### Maximum atomic spin moment and formation energy of crystals of space group P-1 that contain oxygen

We start with a table of 14 crystals of space group P-1 that contain oxygen. Its columns show the maximum atomic spin moment and formation energy, each calculated with VASP at the PBE level.

\begin{tabular}{lrr}
\hline
crystal & max. spin moment of an atom (μB) & formation energy (eV/atom) \\
\hline
ZrTi2NbO8 & 0.26 & -3.003 \\
Y4Ti2MnCuO12 & 3.64 & -2.948 \\
HfTiTaNbO8 & 0.68 & -2.923 \\
La2MnSiO6 & 4.39 & -2.844 \\
La2FeSiO6 & 3.52 & -2.745 \\
Y4TiNi3O12 & 1.37 & -2.552 \\
V2PbP4O14 & 1.87 & -2.182 \\
V2CdP4O14 & 1.88 & -2.150 \\
BaFe2P2O8 & 3.58 & -2.139 \\
V2ZnP4O14 & 1.89 & -2.131 \\
Li2TiCoO4 & 2.52 & -2.126 \\
V2HgP4O14 & 1.40 & -2.083 \\
Li2CuW2O8 & 0.60 & -1.961 \\
NiPdH4S2O10 & 1.65 & -1.059 \\
\hline
\end{tabular}

The largest maximum atomic spin moment in this table is that of La2MnSiO6, 4.39 μB, while the smallest is that of ZrTi2NbO8, 0.26 μB. If you compare the formation energy with the maximum atomic spin moment, you will not find any clear pattern here. Two crystals can share nearly the same formation energy and still differ in maximum atomic spin moment: BaFe2P2O8 has -2.139 eV/atom and 3.58 μB, while V2ZnP4O14 has -2.131 eV/atom and 1.89 μB.